For this table we calculated the effective electron mass and effective hole mass of 10 crystals of space group Pmmm that contain oxygen, using mBJ as implemented in VASP. Structure relaxation was done in an earlier step, using r2SCAN. Mean atomic masses are taken from the formulas and are not part of the calculated output.

```
crystal	electron mass (mₑ)	mean atomic mass (u)	hole mass (mₑ)
Zr2HfSiO8	0.73	43	3.17
ZrSiGeSnO8	0.53	37	2.95
HfTi2SiO8	1.03	36	2.71
Zr3GeO8	0.46	40	2.68
HfSiSn2O8	0.36	48	2.62
HfSi2GeO8	0.63	36	2.36
SiGeSn2O8	0.31	39	2.21
HfSiGe2O8	0.43	40	2.16
GeSn3O8	0.26	46	2.00
Si3SnO8	0.40	28	1.66
```

The largest effective electron mass in this set belongs to HfTi2SiO8 (1.03 mₑ). The smallest belongs to GeSn3O8 (0.26 mₑ). There is a general trend in the table for the effective hole mass to be larger where the effective electron mass is larger. One exception is HfSi2GeO8. Its effective electron mass is larger than that of Zr3GeO8 (0.63 mₑ against 0.46 mₑ), yet its effective hole mass is smaller (2.36 mₑ against 2.68 mₑ). The same happens with HfSiGe2O8 and HfSiSn2O8. Although HfSiGe2O8 has a larger effective electron mass than HfSiSn2O8 (0.43 mₑ versus 0.36 mₑ), its effective hole mass of 2.16 mₑ is smaller than that of HfSiSn2O8, which is 2.62 mₑ.